Calculations with PBE in VASP gave the formation energy and volume per atom shown here. The table contains 10 crystals of four elements. The mean atomic mass is not a result of the calculations. It follows from the formula.

| crystal | structure | mean atomic mass (u) | formation energy (eV/atom) | volume per atom (Å³) |
|---|---|---|---|---|
| Mg2CdHg3O6 | P3m1 | 71.6 | -1.075 | 12.95 |
| La5Zn11Fe4Ni2 | Cmmm | 79.7 | -0.195 | 18.74 |
| HgPb2TeO6 | Fm-3m | 83.9 | -0.809 | 15.13 |
| CaHf2PbO6 | P4/mmm | 70.0 | -2.911 | 14.05 |
| KZn4BiO3 | P-6m2 | 62.0 | -0.887 | 19.41 |
| Tb9V3PdRe | Pm | 134.0 | 0.004 | 25.06 |
| Nd7In6Ni5Ge3 | P-6 | 105.2 | -0.608 | 22.39 |
| Hf4W2C3N3 | Pm | 96.6 | -0.941 | 11.50 |
| BaZrIr6Si4 | P6/mmm | 124.5 | -0.626 | 16.83 |
| Y2TaNbO8 | C222 | 48.3 | -3.173 | 14.97 |

The formation energy ranges from -3.173 eV/atom for Y2TaNbO8 to 0.004 eV/atom for Tb9V3PdRe. Crystals with a larger volume per atom mostly have a higher formation energy as well. This is a tendency, and exceptions occur.

Y2TaNbO8 and Hf4W2C3N3 go against this tendency. Y2TaNbO8 has the larger volume per atom of the two (14.97 Å³ against 11.50 Å³). Yet its formation energy is lower (-3.173 eV/atom against -0.941 eV/atom). The volume per atom is almost equal for HgPb2TeO6 (15.13 Å³) and Y2TaNbO8 (14.97 Å³). The formation energy is -0.809 eV/atom for HgPb2TeO6 and -3.173 eV/atom for Y2TaNbO8.

Whether all of these crystals can be produced is not settled by these calculations. Some are known only as computed structures.